I run PBEsol calculations in VASP for 8 crystals of four elements, and the table shows the resulting mean nearest-neighbour distance and density. The mean atomic mass is not a calculated result. It follows from the formula alone.

```
crystal      structure  mean nearest-neighbour distance (Å)  mean atomic mass (u)  density (g/cm³)
Hf2TaNbRe2        C2/m                                 2.80                 167.2           15.393
TaCo3Ru3W         P4mm                                 2.58                 105.6           13.693
AlAgPtRu        P4/nmm                                 2.66                 107.8           12.236
Pd4Sb4Te3Se         R3                                 2.67                 114.5            8.385
LiGa3In3Bi        P4mm                                 2.94                  96.2            7.253
CaHfCuO4          I4mm                                 2.02                  49.4            7.246
Ba2ScTaO6       P4/mmm                                 2.18                  59.7            7.113
LaAl2Cu3O6        C2/m                                 1.90                  40.0            5.499
```

- Crystals with a higher mean atomic mass mostly have a larger mean nearest-neighbour distance as well, though not without exception.
- AlAgPtRu and LiGa3In3Bi go against this: AlAgPtRu has the higher mean atomic mass (107.8 u against 96.2 u), yet its mean nearest-neighbour distance is smaller, 2.66 Å against 2.94 Å.
- LaAl2Cu3O6 has the smallest mean nearest-neighbour distance, 1.90 Å, and LiGa3In3Bi the largest, 2.94 Å.